Below are maximum atomic spin moment and gap between filled and empty levels for 6 barium-doped crystals. All numbers come from HSE06 calculations run in VASP. The crystal structures were relaxed beforehand with r2SCAN.

```
crystal    crystal structure                      defect  max. spin moment of an atom (μB)  gap between filled and empty levels (eV)
Y2O3                    Ia-3  Ba-doped, cell of 40 atoms                             0.094                                      0.00
Y3ScO6                    R3  Ba-doped, cell of 30 atoms                             0.245                                      0.35
LaTaO4                Cmc2_1  Ba-doped, cell of 24 atoms                             0.550                                      1.36
KPd2O3                  R-3m  Ba-doped, cell of 48 atoms                             0.571                                      1.14
LiTaO3                   R3c  Ba-doped, cell of 40 atoms                             0.605                                      2.43
LiLa2FeO6                R-3  Ba-doped, cell of 40 atoms                             2.750                                      0.00
```

At 2.750 μB, the maximum atomic spin moment of Ba-doped LiLa2FeO6 is the largest in the set, while Ba-doped Y2O3 sits at the bottom with 0.094 μB. The maximum atomic spin moment and the gap between filled and empty levels do not follow each other in any clear way here.